Below are the mean nearest-neighbour distance and surface energy of 8 films that contain titanium. They were calculated, not measured. The method was PET-OMat-S, and the program was UPET 0.3.1.

\begin{tabular}{lrrrr}
\hline
crystal & crystal structure & film & mean nearest-neighbour distance (Å) & surface energy (J/m²) \\
\hline
TiAl2(001) & I4\_1/amd & 12.1 Å & 2.7308 & 1.54 \\
TiCrSb2(10-10) & P-3m1 & 7.0 Å & 2.7242 & 0.94 \\
TiGa3(100) & I4/mmm & 5.6 Å & 2.6937 & 1.34 \\
TiAlW(001) & Fmm2 & 20.9 Å & 2.6795 & 2.08 \\
TiNi(100) & Cmcm & 11.2 Å & 2.4970 & 2.02 \\
TiRuSi(001) & Pnma & 14.5 Å & 2.4607 & 2.23 \\
TiNiSi4(11-20) & R-3m & 9.1 Å & 2.3541 & 1.42 \\
TiRuO4(010) & Cmmm & 13.2 Å & 1.9250 & 0.49 \\
\hline
\end{tabular}

The largest mean nearest-neighbour distance in the table belongs to TiAl2(001), with 2.7308 Å. The smallest belongs to TiRuO4(010), with 1.9250 Å. Sorting the crystals by surface energy does not put them in any clear order of mean nearest-neighbour distance.